# Computed density, formation energy and mean nearest-neighbour distance of crystals of space group P4/mmm that contain oxygen

The density, formation energy and mean nearest-neighbour distance of 13 crystals of space group P4/mmm that contain oxygen were determined by MACE-MPA-0 calculations in MACE and are presented below.

```
crystal        density (g/cm³)  formation energy (eV/atom)  mean nearest-neighbour distance (Å)
CaZnGe2O6                5.446                     −1.7646                                 2.02
Ti2SiPbO6                5.856                     −2.1334                                 2.12
HfTi2Ge3O9               5.543                     −2.1546                                 2.07
Hf2Ag2O5                 8.038                     −2.2908                                 2.19
SrTiSnPbO6               7.038                     −2.3937                                 2.16
Mg2ZrHfO6                4.994                     −2.6674                                 2.17
Ca2HfSnO6                5.773                     −2.8182                                 2.20
Ca2Hf3PbO9               7.654                     −3.1739                                 2.22
Gd2ScAlO6                6.794                     −3.2742                                 2.06
Ca2ZrHfO6                5.247                     −3.3133                                 2.23
Sr3HfTi2O9               5.822                     −3.3572                                 2.14
Ba4ZrHf2TiO12            7.056                     −3.4098                                 2.23
Sr2ZrHfO6                6.199                     −3.4353                                 2.25
```

A larger mean nearest-neighbour distance is, for the most part, accompanied by a lower formation energy. A counterexample is given by Hf2Ag2O5 and Gd2ScAlO6. With a mean nearest-neighbour distance of 2.19 Å, Hf2Ag2O5 exceeds Gd2ScAlO6 (2.06 Å) in this respect, but its formation energy, −2.2908 eV/atom, is higher than the −3.2742 eV/atom found for Gd2ScAlO6.